Calculated volume per atom and density of crystals of space group Cm that contain gold

Here are 11 crystals of space group Cm that contain gold, each with its volume per atom and density as calculated with PBE in VASP.

```json
[
  {"crystal": "Al5Cu3AgAu", "volume per atom (Å³)": 15.54, "density (g/cm³)": 6.7},
  {"crystal": "Ni3Au2Sb2", "volume per atom (Å³)": 17.07, "density (g/cm³)": 11.3},
  {"crystal": "Sc2Nb2AgAu", "volume per atom (Å³)": 19.28, "density (g/cm³)": 8.3},
  {"crystal": "Sc2TaNbAgAu", "volume per atom (Å³)": 19.28, "density (g/cm³)": 9.6},
  {"crystal": "La2Al6AuPt", "volume per atom (Å³)": 20.83, "density (g/cm³)": 6.6},
  {"crystal": "In3AuSn", "volume per atom (Å³)": 26.22, "density (g/cm³)": 8.4},
  {"crystal": "AlIn4AuAs5P", "volume per atom (Å³)": 27.23, "density (g/cm³)": 5.5},
  {"crystal": "CuAu2TeS3I", "volume per atom (Å³)": 28.83, "density (g/cm³)": 5.8},
  {"crystal": "AlGa4In2AuSb8", "volume per atom (Å³)": 31.61, "density (g/cm³)": 5.6},
  {"crystal": "K8Ag2Au2BiSb3", "volume per atom (Å³)": 35.44, "density (g/cm³)": 4.4},
  {"crystal": "K4AgAuBiSb", "volume per atom (Å³)": 35.88, "density (g/cm³)": 4.6}
]
```

By volume per atom, K4AgAuBiSb comes out on top with 35.88 Å³ and Al5Cu3AgAu at the bottom with 15.54 Å³. Crystals with a larger volume per atom tend to have a lower density. Sc2TaNbAgAu and Al5Cu3AgAu run the other way. The volume per atom of Sc2TaNbAgAu, at 19.28 Å³, is larger than the 15.54 Å³ of Al5Cu3AgAu, yet the density of Sc2TaNbAgAu is higher, at 9.6 g/cm³ against 6.7 g/cm³. Why is Sc2TaNbAgAu denser than Al5Cu3AgAu when its atoms take up more room? Its mean atomic mass is 111 u, against 63 u for Al5Cu3AgAu, and that outweighs the larger volume per atom.